**Table of Young's modulus, elastic constant C12 and maximum zone-centre phonon frequency without LO shift for crystals of space group P3m1**

Here we look at 19 crystals of space group P3m1. Their Young's modulus, elastic constant C12 and maximum zone-centre phonon frequency without LO shift were calculated in the unnamed plane-wave code with PBE, and the table below shows the results.

| crystal | Young's modulus (GPa) | C12 (GPa) | max. phonon at Γ, no LO shift (cm⁻¹) |
|---|---|---|---|
| YAlP2 | 23.17 | 40.5 | 393 |
| Cd3HgSeS3 | 44.00 | 42.2 | 273 |
| Ge2Pb3C | 47.22 | 30.8 | 426 |
| Zn3Cd3Se5S | 51.45 | 38.6 | 298 |
| Zn3HgSe2S2 | 62.45 | 40.3 | 301 |
| In4SbP3 | 62.75 | 39.7 | 304 |
| SrCeO3 | 71.09 | 121.8 | 494 |
| AlGa2SbAs2 | 81.96 | 34.1 | 353 |
| Al2InSbP2 | 85.03 | 37.6 | 411 |
| ZnCuO2 | 88.39 | 114.0 | 454 |
| Ge11C | 107.93 | 44.2 | 584 |
| MgZn3O4 | 115.95 | 103.4 | 567 |
| Sc2GaN3 | 134.55 | 116.7 | 651 |
| Si3Ge2SnC2 | 140.42 | 64.2 | 715 |
| Ga2CO | 151.16 | 127.9 | 637 |
| Al3CuPt | 176.29 | 85.4 | 361 |
| MoSiC2 | 262.70 | 140.0 | 760 |
| HfVWC3 | 442.68 | 128.9 | 649 |
| NbMoN2 | 526.40 | 185.3 | 597 |

- The Young's modulus is highest for NbMoN2, at 526.40 GPa, and lowest for YAlP2, at 23.17 GPa.
- If you plot the elastic constant C12 against the Young's modulus, most points follow a rising trend, so a higher Young's modulus usually means a higher elastic constant C12.
- You can see an exception in AlGa2SbAs2 and Cd3HgSeS3: AlGa2SbAs2 has the higher Young's modulus of the two, 81.96 GPa compared with 44.00 GPa, and still its elastic constant C12 (34.1 GPa) is lower than that of Cd3HgSeS3 (42.2 GPa).
- Likewise, the elastic constant C12 of Si3Ge2SnC2, 64.2 GPa, is lower than that of SrCeO3, 121.8 GPa, even though the Young's modulus of Si3Ge2SnC2 is higher (140.42 GPa versus 71.09 GPa).